**Table of Poisson's ratio and longitudinal speed of sound for crystals that contain oxygen**

The table lists the Poisson's ratio and longitudinal speed of sound of 9 crystals that contain oxygen, which we calculate with MACE-MPA-0 in MACE.

| crystal | Poisson's ratio | longitudinal speed of sound (km/s) |
|---|---|---|
| LiCuAg6O4 (I222) | 0.384 | 3.73 |
| Mg3Cd5O8 (P3m1) | 0.371 | 4.93 |
| ZnCdGe4O10 (Amm2) | 0.334 | 6.08 |
| Al5BO (C2) | 0.307 | 6.71 |
| Li2VBiO6 (P4/m) | 0.288 | 6.10 |
| BaSr2Hf3O9 (P-3m1) | 0.251 | 6.18 |
| BaSiO3 (Amm2) | 0.246 | 5.40 |
| Sc3AlO (Pm-3m) | 0.216 | 7.10 |
| WSi3O8 (C2) | 0.128 | 3.23 |

Sorting by longitudinal speed of sound leaves the Poisson's ratio without a clear pattern. Of all entries, LiCuAg6O4 shows the highest Poisson's ratio (0.384) and WSi3O8 the lowest Poisson's ratio (0.128).